Listed are 9 crystals that contain nitrogen with their volume per atom and density, as calculated with PBEsol in VASP.

```
crystal      structure  volume per atom (Å³)  density (g/cm³)
Hf3C2N            C2/m                 11.93             13.3
Ba3N          P6_3/mcm                 42.39              4.2
Ti8N5            P-4m2                 11.32              5.1
ScV3NiN5          Amm2                 14.66              3.7
Al2Ga4As3N3       P3m1                 16.39              5.1
Nb3CN2            C2/m                 10.67              8.3
HfGe2N4             Cc                 11.64              7.7
Ga6AsN5           P31m                 12.83              6.1
YN           NiAs type                 14.63              5.8
```

Among these crystals the volume per atom is largest for Ba3N (42.39 Å³) and smallest for Nb3CN2 (10.67 Å³). The density broadly runs against the volume per atom: crystals whose volume per atom is larger mostly have a lower density. Although the volume per atom of Ga6AsN5 is larger than that of Ti8N5 (12.83 Å³ against 11.32 Å³), its density is higher (6.1 g/cm³ against 5.1 g/cm³). Heavier atoms on average, 47 u in Ga6AsN5 against 35 u in Ti8N5, account for the higher density of Ga6AsN5, despite the larger volume per atom.